The table below lists the outward shift of the neighbours, defect formation energy and maximum shift of a host atom of 8 gallium vacancies, all calculated with PET-OMAD-S+D3(BJ) in UPET.

```json
[
  {"crystal": "Ga2AsP", "crystal structure": "R3m", "defect": "Ga vacancy (next to 1 As and 3 P), cell of 27 atoms", "mean outward shift of neighbours (Å)": -0.3, "defect formation energy (eV)": 3.9, "max. shift of a host atom (Å)": 0.586},
  {"crystal": "AlGa2AsP2", "crystal structure": "Cm", "defect": "Ga vacancy (next to 2 As and 2 P), cell of 35 atoms", "mean outward shift of neighbours (Å)": -0.3, "defect formation energy (eV)": 3.8, "max. shift of a host atom (Å)": 0.377},
  {"crystal": "AlGa2As3", "crystal structure": "Cmc2_1", "defect": "Ga vacancy (site 1 of 2), cell of 23 atoms", "mean outward shift of neighbours (Å)": -0.2, "defect formation energy (eV)": 3.3, "max. shift of a host atom (Å)": 0.356},
  {"crystal": "Ga2SbAs", "crystal structure": "P-4m2", "defect": "Ga vacancy, cell of 31 atoms", "mean outward shift of neighbours (Å)": -0.4, "defect formation energy (eV)": 2.0, "max. shift of a host atom (Å)": 0.545},
  {"crystal": "GaIn3Sb4", "crystal structure": "Amm2", "defect": "Ga vacancy, cell of 31 atoms", "mean outward shift of neighbours (Å)": -0.4, "defect formation energy (eV)": 1.9, "max. shift of a host atom (Å)": 0.530},
  {"crystal": "GaSb", "crystal structure": "wurtzite", "defect": "Ga vacancy, cell of 35 atoms", "mean outward shift of neighbours (Å)": -0.4, "defect formation energy (eV)": 1.7, "max. shift of a host atom (Å)": 0.449},
  {"crystal": "Ga4Te3S", "crystal structure": "P3m1", "defect": "Ga vacancy (site 1 of 4), −2% biaxial strain in the (0001) plane, cell of 31 atoms", "mean outward shift of neighbours (Å)": -0.5, "defect formation energy (eV)": 1.6, "max. shift of a host atom (Å)": 0.889},
  {"crystal": "GaSe", "crystal structure": "R3m", "defect": "Ga vacancy (site 2 of 2), −1.5% biaxial strain in the (0001) plane, cell of 27 atoms", "mean outward shift of neighbours (Å)": -0.4, "defect formation energy (eV)": 1.0, "max. shift of a host atom (Å)": 1.175}
]
```

The Ga vacancy in Ga2AsP tops the list for defect formation energy with 3.9 eV, while the Ga vacancy in GaSe comes last with 1.0 eV. By and large, the higher the defect formation energy, the larger the outward shift of the neighbours.

The tendency has exceptions, among them the Ga vacancy in Ga2AsP and the Ga vacancy in AlGa2As3. Although the defect formation energy of the Ga vacancy in Ga2AsP is higher, at 3.9 eV against 3.3 eV, its outward shift of the neighbours is smaller: −0.3 Å against −0.2 Å. On average, the defect formation energy comes to 3.2 eV for the 4 crystals that contain arsenic, and to 1.6 eV for the rest.